The table below lists the work function and energy above the bulk of 12 sheets that contain oxygen, all of which were calculated with rev-vdW-DF2 in VASP.

| crystal | form | work function (eV) | energy above the bulk (J/m²) |
|---|---|---|---|
| CoH2O2 | 4 layers | 2.3 | 0.55 |
| CuSn2O3 | 2 layers | 4.4 | 0.42 |
| MnOF | 2 layers | 6.7 | 0.33 |
| TaMoO4 | 2 layers | 7.5 | 0.31 |
| CoO2 | 2 layers | 7.9 | 0.38 |
| FeH2O2 | 3 layers | 2.1 | 0.54 |
| PdWO4 | 2 layers | 6.7 | 0.34 |
| CuO2 | 4 layers | 7.8 | 0.51 |
| FeClO | single layer | 6.6 | 0.23 |
| TiBrO | single layer | 5.1 | 0.23 |
| VClO | single layer | 5.4 | 0.22 |
| TiClO | single layer | 5.4 | 0.22 |

In this table, the work function and the energy above the bulk do not seem to be related in any clear way. The mean energy above the bulk of the other crystals is 0.40 J/m², while the 3 that contain chlorine reach a mean of 0.22 J/m².